### Crystals that contain strontium, density and maximum atomic spin moment

This entry collects 13 crystals that contain strontium. For each one I list the density and maximum atomic spin moment, calculated in SIESTA at the LDA level.

| crystal | structure | density (g/cm³) | max. spin moment of an atom (μB) |
|---|---|---|---|
| SrCaRu2O6 | Amm2 | 6.4 | 0.000 |
| Sr2ZrRuO6 | P4/mcc | 6.2 | 0.142 |
| Sr2NbRuO6 | P4/mcc | 6.4 | 0.274 |
| Sr2NbRuO6 | P4/mbm | 6.4 | 0.629 |
| Sr3Co2Br2O5 | I4/mmm | 5.7 | 1.203 |
| Sr2ZrRuO6 | I4/m | 6.2 | 1.257 |
| Sr2RuSnO6 | C2/m | 6.5 | 1.298 |
| Sr2RuSnO6 | I4/m | 6.6 | 1.306 |
| Sr2HfRuO6 | I4/m | 7.4 | 1.314 |
| Sr3FeN3 | P6_3/m | 4.8 | 1.517 |
| Sr2CrO4 | I4/mmm | 5.6 | 1.558 |
| SrFeCO2 | P4/mmm | 5.6 | 1.754 |
| SrFePbBi | I4/mmm | 9.0 | 2.453 |

There is no clear trend linking the maximum atomic spin moment to the density across these rows.

Keep in mind that LDA volumes are usually somewhat smaller than measured, so the densities are somewhat too high.